Calculated change in volume per atom and distance to the site's neighbours for point defects in crystals that contain cadmium

SevenNet-l3i5 calculations in SevenNet gave the change in volume per atom and distance to the site's neighbours listed here for 14 point defects in crystals that contain cadmium.

| crystal | crystal structure | defect | change in volume (%) | mean distance to neighbours (Å) |
|---|---|---|---|---|
| MgZn4CdO6 | P3m1 | 6.25% Mn | 0.6 | 2.0848 |
| GaInCdO4 | Imma | F-doped, cell of 28 atoms | 1.1 | 2.3353 |
| MgCd3S4 | Amm2 | 8.33% In | 0.0 | 2.5078 |
| MgCdSe2 | P3m1 | 12.5% P | −0.7 | 2.5090 |
| Cd6SeS5 | P3m1 | P-doped, cell of 48 atoms | −0.2 | 2.5345 |
| MgCd2SeS2 | P3m1 | 6.25% P | 0.5 | 2.5439 |
| ZnCdHgS3 | P3m1 | 8.33% Sb | 3.3 | 2.6675 |
| Mg2ZnCdS4 | Pm | Sb-doped, cell of 32 atoms | 2.7 | 2.6779 |
| GaCdPd10As2 | Pmmm | 10% Ag | 1.6 | 2.7027 |
| Cd3Hg2Te5 | R3m | Zn-doped, cell of 30 atoms | −1.3 | 2.7172 |
| CdGeO3 | R-3 | 25% Sb | 10.0 | 2.7476 |
| CdZnS2 | P3m1 | Br-doped, cell of 36 atoms | 1.0 | 2.7498 |
| Cd5HgSe5S | R3 | Sb-doped, cell of 48 atoms | 1.0 | 2.8081 |
| CdPb4Se5 | I4/mmm | 25% Al | −5.4 | 2.8412 |

No clear trend connects distance to the site's neighbours with change in volume per atom in this table.